# Computed lattice parameter c, density and effective electron mass of crystals of space group I-42m that contain oxygen

We calculated the lattice parameter c, density and effective electron mass of 10 crystals of space group I-42m that contain oxygen with revTPSS, using VASP, and collected the results in the table below.

\begin{tabular}{lrrr}
\hline
crystal & c (Å) & density (g/cm³) & electron mass (mₑ) \\
\hline
ZrHf2TiO8 & 10.40 & 7.896 & 2.830 \\
K3NbO8 & 7.96 & 2.965 & 2.715 \\
Rb3NbO8 & 8.13 & 3.786 & 2.558 \\
Cs3NbO8 & 8.36 & 4.376 & 2.260 \\
BaZrAl2O6 & 7.64 & 5.833 & 1.912 \\
BaHfAl2O6 & 7.61 & 7.212 & 1.653 \\
LaScAl2O6 & 7.49 & 5.414 & 1.183 \\
LaYAl2O6 & 7.57 & 5.948 & 0.589 \\
LaAl2BiO6 & 7.63 & 7.622 & 0.283 \\
BaAl2SnO6 & 7.58 & 6.139 & 0.231 \\
\hline
\end{tabular}

The largest lattice parameter c in the table belongs to ZrHf2TiO8 (10.40 Å), and the smallest to LaScAl2O6 (7.49 Å). Crystals with a larger effective electron mass tend to have a larger lattice parameter c as well, though not in every case. One exception is K3NbO8 compared with Cs3NbO8: K3NbO8 has the larger effective electron mass of the two (2.715 mₑ against 2.260 mₑ), yet its lattice parameter c is smaller (7.96 Å against 8.36 Å). We can follow one group of the periodic table in the series K3NbO8 7.96 Å, Rb3NbO8 8.13 Å, Cs3NbO8 8.36 Å. With each step down, the lattice parameter c rises.